The table lists density of states near the Fermi level and maximum shift of a host atom for 11 antimony interstitials, calculated with PBEsol in VASP.

| crystal | crystal structure | defect | DOS within 0.4 eV of the Fermi level (states/eV per atom) | max. shift of a host atom (Å) |
|---|---|---|---|---|
| Ga2SbAs | R3m | Sb interstitial, cell of 29 atoms | 0.13 | 1.435 |
| AlGa2BSb4 | R3m | Sb interstitial, cell of 33 atoms | 0.14 | 1.107 |
| GaInSb2 | R3m | Sb interstitial, cell of 29 atoms | 0.15 | 1.585 |
| LiSb | P4/mmm | Sb interstitial, cell of 33 atoms | 0.34 | 0.952 |
| PdSb2 | Pa-3 | Sb interstitial, cell of 25 atoms | 0.40 | 1.237 |
| Zr4GeSb7 | Pm | Sb interstitial, cell of 25 atoms | 0.40 | 2.267 |
| BaPtSb | P-6m2 | Sb interstitial, cell of 25 atoms | 0.42 | 2.669 |
| Na2Ti2Sb2O | I4/mmm | Sb interstitial, cell of 36 atoms | 0.46 | 0.786 |
| MnNiSb | half-Heusler | Sb interstitial, cell of 25 atoms | 0.46 | 2.391 |
| Sb | R-3m | Sb interstitial, cell of 33 atoms | 0.48 | 0.422 |
| NiSbSe4 | P2/m | Sb interstitial, cell of 25 atoms | 0.50 | 2.607 |

Between density of states near the Fermi level and maximum shift of a host atom the table shows no evident link. The maximum shift of a host atom of the Sb interstitial in BaPtSb, 2.669 Å, is the largest in the table. That of the Sb interstitial in Sb, 0.422 Å, is the smallest.